## Change in volume per atom, distance to the site's neighbours and substitution energy across a set of point defects in crystals that contain oxygen

The table below lists the change in volume per atom, distance to the site's neighbours and substitution energy of 13 point defects in crystals that contain oxygen. All values were calculated with SevenNet-0 in SevenNet 0.13.0.

| crystal | crystal structure | defect | change in volume (%) | mean distance to neighbours (Å) | substitution energy (eV) |
|---|---|---|---|---|---|
| KLaRu2O6 | Amm2 | Sb-doped, cell of 30 atoms | 1.6 | 2.04 | -1.4 |
| SrTiO3 | cubic perovskite | La-doped, cell of 40 atoms | 0.1 | 2.74 | -1.2 |
| CdSnO3 | Pnma | Ga-doped, cell of 40 atoms | -0.6 | 2.50 | -0.4 |
| TiRuO4 | Cmmm | Ta-doped, cell of 24 atoms | 1.5 | 2.00 | -0.2 |
| LuBi2ClO4 | P4/mmm | Br-doped, cell of 32 atoms | 1.0 | 3.65 | 0.3 |
| LuScSi2O7 | C2 | F-doped, cell of 33 atoms | 2.0 | 2.05 | 1.3 |
| La2O3 | C2/m | Cl-doped, −4.5% biaxial strain in the (11-20) plane, cell of 25 atoms | 2.0 | 2.97 | 2.8 |
| Sc2GaInO6 | R3 | Cd-doped, cell of 40 atoms | 3.0 | 2.29 | 3.0 |
| MgSb2O6 | P4_2/mnm | Cl-doped, cell of 36 atoms | 4.1 | 2.36 | 3.3 |
| ZnBe3O4 | Amm2 | Cl-doped, cell of 32 atoms | 4.3 | 2.08 | 3.7 |
| SiO2 | P4_2/mnm | N-doped, cell of 24 atoms | 0.5 | 1.83 | 4.9 |
| GeO2 | P4_2/mnm | Na-doped, cell of 48 atoms | 3.3 | 2.15 | 7.3 |
| LaAlO3 | I4/mcm | Pb-doped, cell of 40 atoms | 4.9 | 2.14 | 8.4 |

There is a general tendency for the substitution energy and the change in volume per atom to rise together, so a higher substitution energy usually comes with a larger change in volume per atom. An exception is N-doped SiO2: its substitution energy is higher than that of F-doped LuScSi2O7 (4.9 eV against 1.3 eV), yet its change in volume per atom is smaller (0.5 % against 2.0 %). The highest substitution energy is found for Pb-doped LaAlO3 and the lowest for Sb-doped KLaRu2O6, with values of 8.4 eV and -1.4 eV.

Each defect is treated as neutral, and its energy is calculated for atoms exchanged with the pure elements.